**Table of minimum optical phonon frequency, formation energy, density and volume per atom for crystals of space group P3m1**

Listed are 8 crystals of space group P3m1 with their minimum optical phonon frequency, formation energy, density and volume per atom, as calculated with PET-MAD-S 1.6 in UPET.

```json
[
  {"crystal": "HfTiCN", "min. optical phonon at Γ (cm⁻¹)": 191, "formation energy (eV/atom)": -1.3619, "density (g/cm³)": 9.556, "volume per atom (Å³)": 10.964},
  {"crystal": "Al2GaBi3", "min. optical phonon at Γ (cm⁻¹)": 32, "formation energy (eV/atom)": -0.0102, "density (g/cm³)": 6.431, "volume per atom (Å³)": 32.305},
  {"crystal": "Ga2BSb2As", "min. optical phonon at Γ (cm⁻¹)": 49, "formation energy (eV/atom)": -0.0325, "density (g/cm³)": 5.614, "volume per atom (Å³)": 23.104},
  {"crystal": "Ti4Ge2SnC3", "min. optical phonon at Γ (cm⁻¹)": 15, "formation energy (eV/atom)": 0.0309, "density (g/cm³)": 4.852, "volume per atom (Å³)": 16.820},
  {"crystal": "SiPbP2", "min. optical phonon at Γ (cm⁻¹)": 67, "formation energy (eV/atom)": -0.0131, "density (g/cm³)": 4.450, "volume per atom (Å³)": 27.726},
  {"crystal": "MgSiN2", "min. optical phonon at Γ (cm⁻¹)": 226, "formation energy (eV/atom)": -1.0304, "density (g/cm³)": 3.091, "volume per atom (Å³)": 10.797},
  {"crystal": "LiGaS2", "min. optical phonon at Γ (cm⁻¹)": 79, "formation energy (eV/atom)": -1.0911, "density (g/cm³)": 2.923, "volume per atom (Å³)": 19.996},
  {"crystal": "K3BiSbCl9", "min. optical phonon at Γ (cm⁻¹)": -53, "formation energy (eV/atom)": -1.5959, "density (g/cm³)": 2.783, "volume per atom (Å³)": 32.689}
]
```

A larger volume per atom tends to go with a lower minimum optical phonon frequency. Although the volume per atom of SiPbP2 is larger than that of Ti4Ge2SnC3 (27.726 Å³ against 16.820 Å³), its minimum optical phonon frequency is higher (67 cm⁻¹ against 15 cm⁻¹). Of the crystals listed, MgSiN2 has the highest minimum optical phonon frequency (226 cm⁻¹) and K3BiSbCl9 the lowest minimum optical phonon frequency (-53 cm⁻¹).

Imaginary phonon frequencies are listed in the table as negative values. Their presence shows that the structure is unstable in the given form.